Calculated band gaps of crystals that contain sulfur

This table holds calculated band gaps for 8 crystals that contain sulfur. The calculations used HSE06 as implemented in VASP. Structures: relaxed with PBE before these calculations. Unlike the other columns, the mean atomic mass follows directly from the formula.

| crystal | structure | band gap (eV) | mean atomic mass (u) |
|---|---|---|---|
| Li3PSeS3 | Aem2 | 3.5 | 28 |
| Zn3Hg5SeS7 | P3m1 | 0.4 | 94 |
| AlInCu2S4 | P-3m1 | 2.2 | 50 |
| Zr2HfTiS8 | P-4m2 | 1.2 | 55 |
| NaS | P-62m | 2.0 | 28 |
| Na2Sb2TeS3 | Cm | 1.4 | 64 |
| ZrHf3S8 | P-4m2 | 1.6 | 74 |
| GaCuSeS | I2_12_12_1 | 1.5 | 61 |

Range of the band gap: from 0.4 eV for Zn3Hg5SeS7 to 3.5 eV for Li3PSeS3. In most cases, the mean atomic mass is lower where the band gap is larger. ZrHf3S8 has a larger band gap than Zr2HfTiS8 (1.6 eV against 1.2 eV). Its mean atomic mass is nevertheless higher: 74 u against 55 u.